This table gives calculated values of the band gap, effective electron mass and effective hole mass for 10 crystals of three elements. The calculations were carried out with vdW-DF2 in SIESTA. Structural relaxation was done separately, with PBE, before the properties were calculated. The mean atomic mass is not a result of the calculations. It follows directly from the chemical formula.

```
crystal               band gap (eV)  electron mass (mₑ)  hole mass (mₑ)  mean atomic mass (u)
Ga5As2P3 (R3m)                  0.7               0.051           0.124                  59.1
WSnO5 (Pmn2_1)                  0.9               0.755           2.654                  54.6
Zn3CdO4 (Amm2)                  0.4               0.088           0.264                  46.6
VCoSi (half-Heusler)            0.6               0.343           0.635                  46.0
Na3ICl2 (P-3m1)                 2.9               0.369           0.799                  44.5
CrInO3 (R3c)                    1.2               0.411           3.018                  43.0
Al5As3P2 (R3m)                  1.7               0.359           0.325                  42.2
Zn3As2O8 (C2/c)                 2.2               0.343           5.385                  36.5
MgZn3O4 (P-43m)                 1.6               0.224           0.653                  35.6
Sc5GaN6 (C2/m)                  0.4               0.270           0.365                  31.5
```

As a rule, though not without exceptions, the crystals whose effective hole mass is larger are also those whose effective electron mass is larger. Not every pair follows this rule. With 0.653 mₑ against 0.325 mₑ, MgZn3O4 has a larger effective hole mass than Al5As3P2, but its effective electron mass is smaller: 0.224 mₑ compared with 0.359 mₑ. Zn3As2O8 also departs from the tendency. Its effective hole mass of 5.385 mₑ is larger than the 0.799 mₑ of Na3ICl2, yet its effective electron mass, 0.343 mₑ, is smaller than that of Na3ICl2, which is 0.369 mₑ. In this set, WSnO5 stands at the top in effective electron mass, with 0.755 mₑ, and Ga5As2P3 at the bottom, with 0.051 mₑ.